## Crystals of space group Amm2: calculated volume per atom and formation energy

Calculations with r2SCAN in the unnamed plane-wave code provide the volume per atom and formation energy of the 11 crystals of space group Amm2 compiled below.

| crystal | volume per atom (Å³) | formation energy (eV/atom) |
|---|---|---|
| Cu5RhMo2 | 12.93 | 0.258 |
| Fe3OsB8 | 8.00 | -0.133 |
| Ga3InSb3As | 28.93 | -0.216 |
| Al3CoNiCu | 12.30 | -0.299 |
| ZrTi2NbSi8 | 14.97 | -0.534 |
| AlWSeS3 | 19.87 | -0.605 |
| Th2Al5Pt | 20.91 | -0.644 |
| Sr4In2PN | 30.13 | -0.702 |
| Nb2WCN2 | 10.79 | -0.764 |
| Nb6PbS16 | 23.07 | -0.806 |
| MgZnH3F | 9.85 | -0.834 |

The volume per atom ranges from 8.00 Å³ for Fe3OsB8 to 30.13 Å³ for Sr4In2PN. In this set, formation energy and volume per atom do not appear to be related in any clear way.

Not all of these crystals are necessarily accessible. Calculations of this kind do not decide the question, and some crystals exist only on paper.